For 9 crystals that contain titanium, the table gives the minimum optical phonon frequency, minimum direct gap, maximum zone-centre phonon frequency without LO shift and refractive index as calculated with LDA in the unnamed plane-wave code.

```
crystal            min. optical phonon at Γ (cm⁻¹)  minimum direct gap (eV)  max. phonon at Γ, no LO shift (cm⁻¹)  long-wavelength refractive index
HfTiO4 (F-43m)                               43.29                      4.1                                  1004                              1.65
TiSi5N8 (I-4)                               128.20                      2.7                                   938                              2.35
Ba2HfTiO6 (Fm-3m)                           119.21                      2.5                                   808                              2.36
CdTiO3 (R-3)                                117.00                      3.2                                   693                              2.41
TiZnO3 (R-3)                                143.94                      3.1                                   706                              2.44
BaTiO3 (Amm2)                               -71.35                      2.2                                   509                              2.51
BaTiO3 (P4mm)                               -92.83                      2.1                                   510                              2.52
HfTiO4 (P4/mmm)                            -313.20                      1.4                                   716                              2.77
TiO2 (P4_2/nmc)                            -115.83                      2.4                                   694                              2.84
```

For the refractive index, the extremes are TiO2 at 2.84 and HfTiO4 (F-43m) at 1.65. In most cases, a crystal with a larger minimum direct gap has a lower refractive index. The tendency does not hold for CdTiO3 and TiSi5N8: CdTiO3 has the larger minimum direct gap, 3.2 eV against 2.7 eV, but a higher refractive index, 2.41 against 2.35. When reading the phonon frequencies below, treat any negative value as an imaginary frequency. Such a frequency shows that the structure is not stable in this form.